**Table of refractive index, band gap and static permittivity, crystals that contain magnesium**

Below are refractive index, band gap and static permittivity of 15 crystals that contain magnesium. The values come from PBEsol calculations run in the unnamed plane-wave code.

```
crystal,structure,long-wavelength refractive index,band gap (eV),static relative permittivity
Mg2SeS,Pmn2_1,2.1,2.7,7.1
MgCdTe2,I-42d,2.6,1.5,9.5
Mg2C3,Pnnm,2.4,1.6,10.8
MgSn2Br6,P-31m,2.3,1.6,19.2
Mg8Se3S5,P3m1,2.1,2.6,7.0
KMg2GaS4,I-42m,2.2,2.6,8.4
Mg3Si2GeP3N3,P31m,2.7,1.6,10.6
MgSe,zinc blende,2.2,2.5,7.2
MgTi2PbO6,Pmm2,2.3,2.6,23.4
Mg4BeSe5,I-4,2.3,2.6,7.7
MgF2,P4_2/mnm,1.4,6.9,5.4
MgSe,NiAs type,2.6,2.4,15.5
Mg3SiGe2P3N3,P31m,2.8,1.4,11.0
MgGa2Te4,I-4,3.0,1.3,12.0
MgZn3S4,P-43m,2.4,2.3,8.4
```

The largest band gap in the table belongs to MgF2 (6.9 eV), the smallest to MgGa2Te4 (1.3 eV). Crystals with a higher refractive index mostly have a smaller band gap. The tendency does not hold for MgSe (NiAs type) and MgSn2Br6. Despite a higher refractive index (2.6 against 2.3), MgSe (NiAs type) has a larger band gap, 2.4 eV against 1.6 eV.